### Computed minimum direct gap, mean nearest-neighbour distance and density of crystals that contain tin

Here we have 10 crystals that contain tin, and the table gives their minimum direct gap, mean nearest-neighbour distance and density as we calculate them with r2SCAN in VASP 6.6.1.

| crystal | structure | minimum direct gap (eV) | mean nearest-neighbour distance (Å) | density (g/cm³) |
|---|---|---|---|---|
| Ca2SnO4 | I4/mmm | 4.1 | 2.0690 | 4.5 |
| Hf2SnO6 | P-3m1 | 3.7 | 2.1763 | 9.8 |
| KSn2BiO6 | P4/mmm | 3.4 | 2.1807 | 7.2 |
| Ba4CaSn5O15 | P4/mmm | 2.3 | 2.2183 | 6.8 |
| InSnPS6 | R3 | 1.2 | 2.3239 | 4.0 |
| Na2HgSnSe3S | Cm | 1.1 | 2.6038 | 4.8 |
| HfSnSO2 | P4/mmm | 0.9 | 2.3123 | 7.0 |
| Si4Ge5Sn | Cm | 0.8 | 2.4172 | 4.4 |
| GeSn4PbTe6 | C2/m | 0.4 | 3.1119 | 6.6 |
| MoSnS4 | I-4 | 0.3 | 2.2789 | 3.3 |

When the mean nearest-neighbour distance goes up, the minimum direct gap mostly goes down. Na2HgSnSe3S breaks this: its mean nearest-neighbour distance is 2.6038 Å against 2.2789 Å for MoSnS4, so it has the larger mean nearest-neighbour distance, yet its minimum direct gap of 1.1 eV is larger than the 0.3 eV of MoSnS4. If we scan the minimum direct gap column, Ca2SnO4 comes out on top and MoSnS4 ends up at the bottom.

These calculations do not tell us whether all of these crystals can be made, and some of them exist only on paper.